The table lists the band gap, formation energy and mean nearest-neighbour distance of 6 crystals that contain sodium, calculated with PBE in VASP. No calculation is involved in the mean atomic mass, which follows from the composition given by the formula.

```
crystal	band gap (eV)	formation energy (eV/atom)	mean nearest-neighbour distance (Å)	mean atomic mass (u)
K3NaTe2 (P-4m2)	2.033	-0.980	3.46	65.91
K5NaTe3 (P-62m)	1.116	-0.860	3.29	66.81
NaLiSn4O6 (P-3m1)	0.000	-1.293	2.26	50.06
RbNa2BO3 (Pmmn)	2.930	-1.966	1.89	27.18
Na2Re2AsP (P4mm)	0.000	-0.136	2.64	87.38
KNa2Se3 (Amm2)	0.264	-0.842	2.79	53.67
```

- Na2Re2AsP has the highest formation energy in the table (-0.136 eV/atom). The lowest formation energy is found for RbNa2BO3 (-1.966 eV/atom).
- Crystals with a higher mean atomic mass tend to have a higher formation energy.
- Compare K3NaTe2 (mean atomic mass 65.91 u, formation energy -0.980 eV/atom) with KNa2Se3 (mean atomic mass 53.67 u, formation energy -0.842 eV/atom). The mean atomic mass is higher for K3NaTe2, but the formation energy is lower, contrary to the tendency.